Calculated effective electron mass and minimum optical phonon frequency of crystals of space group P3m1

The 11 crystals of space group P3m1 in the table below were calculated with PBEsol in VASP 6.6.1, and for each we give the effective electron mass and minimum optical phonon frequency.

| crystal | electron mass (mₑ) | min. optical phonon at Γ (cm⁻¹) |
|---|---|---|
| LaYSe3 | 0.522 | 70.0 |
| LaYTe3 | 0.366 | 57.6 |
| Al2BP3 | 0.346 | 87.8 |
| YAl3N4 | 0.309 | 76.1 |
| Al5GaN6 | 0.292 | 100.7 |
| InB2N3 | 0.284 | 140.8 |
| Mg3CdSeS3 | 0.210 | 38.5 |
| Mg2SbCl | 0.206 | 41.9 |
| Mg4TeSe3 | 0.187 | 32.7 |
| Zn5Cd3S8 | 0.152 | 20.2 |
| Mg5Hg3SeS7 | 0.135 | 17.0 |

Crystals with a larger effective electron mass tend to have a higher minimum optical phonon frequency as well, though not necessarily without exceptions. Compare LaYSe3 and InB2N3. LaYSe3 has the larger effective electron mass, 0.522 mₑ against 0.284 mₑ, yet the minimum optical phonon frequency of LaYSe3, at 70.0 cm⁻¹, is lower than the 140.8 cm⁻¹ of InB2N3. A second exception is LaYTe3, which has a larger effective electron mass than Al5GaN6 (0.366 mₑ against 0.292 mₑ), yet its minimum optical phonon frequency is lower than that of Al5GaN6 (57.6 cm⁻¹ against 100.7 cm⁻¹). Of the crystals listed, 3 contain nitrogen. Their minimum optical phonon frequency averages 105.9 cm⁻¹, against 45.7 cm⁻¹ for the remaining ones. Looking at the minimum optical phonon frequency, the largest value belongs to InB2N3 (140.8 cm⁻¹) and the smallest to Mg5Hg3SeS7 (17.0 cm⁻¹).